# Calculated formation energy and band gap of crystals that contain calcium

The values of formation energy and band gap in this table are calculated, not measured. They come from PBEsol runs in Quantum ESPRESSO for 13 crystals that contain calcium. The mean atomic mass is given for reference. It follows from the formula alone.

\begin{tabular}{lrrr}
\hline
crystal & formation energy (eV/atom) & mean atomic mass (u) & band gap (eV) \\
\hline
CaZrCo2O6 (P4/mmm) & -1.94 & 34.52 & 0.0 \\
CaPb2Sb2 (P-3m1) & -0.28 & 139.60 & 0.0 \\
CaCdSn (P-62m) & -0.55 & 90.40 & 0.0 \\
Ca2MnNiO6 (P4/mmm) & -1.97 & 28.98 & 0.0 \\
CaHgAs (P6\_3/mmc) & -0.58 & 105.20 & 0.0 \\
CaSn2PbSe6 (P4/mmm) & -0.28 & 95.85 & 0.0 \\
BaCaSi4 (C222\_1) & -0.39 & 48.29 & 0.0 \\
Ca2AuN (R3m) & -0.80 & 72.78 & 0.6 \\
Ca3AsN (Pnma) & -1.18 & 41.83 & 0.8 \\
Ca6As2Br3Cl3 (P-4m2) & -1.98 & 52.60 & 1.6 \\
SrCaO2 (P-6m2) & -2.82 & 39.92 & 3.0 \\
Ca2ZrHfO6 (I4/m) & -3.37 & 44.59 & 3.9 \\
BaCaHf2O6 (I-42m) & -3.44 & 63.04 & 4.2 \\
\hline
\end{tabular}

- The 5 crystals that contain oxygen have a mean formation energy of -2.71 eV/atom. The others have a mean of -0.76 eV/atom.
- Crystals with a higher formation energy mostly have a smaller band gap. The tendency has exceptions.
- Ca2AuN and Ca2MnNiO6 do not fit the tendency. The formation energy is -0.80 eV/atom for Ca2AuN and -1.97 eV/atom for Ca2MnNiO6. The band gap is 0.6 eV for Ca2AuN and 0.0 eV for Ca2MnNiO6, so the band gap of Ca2AuN is larger.